For a first look at crystals that contain hydrogen, the table shows the minimum direct gap and shear modulus of 6 of them, as calculated with LDA in Quantum ESPRESSO. One column is different from the rest: the mean atomic mass follows from the formula and is not a calculated result.

| crystal | structure | mean atomic mass (u) | minimum direct gap (eV) | shear modulus (GPa) |
|---|---|---|---|---|
| BeH2 | rutile | 3.7 | 4.27 | 71 |
| LiSrH3 | cubic perovskite | 19.5 | 2.54 | 55 |
| LiH | rock salt | 4.0 | 2.54 | 49 |
| BaLiH3 | cubic perovskite | 29.5 | 2.30 | 46 |
| MgH2 | rutile | 8.8 | 4.37 | 34 |
| BaHF | half-Heusler | 52.4 | 3.47 | 25 |

As a general tendency, the shear modulus is lower where the mean atomic mass is higher. Here is one case that does not fit: the mean atomic mass is 19.5 u for LiSrH3 and 4.0 u for LiH, while the shear modulus is 55 GPa for LiSrH3 and 49 GPa for LiH, so LiSrH3 has the higher shear modulus of the two. The highest shear modulus belongs to BeH2 (71 GPa), and the lowest to BaHF (25 GPa).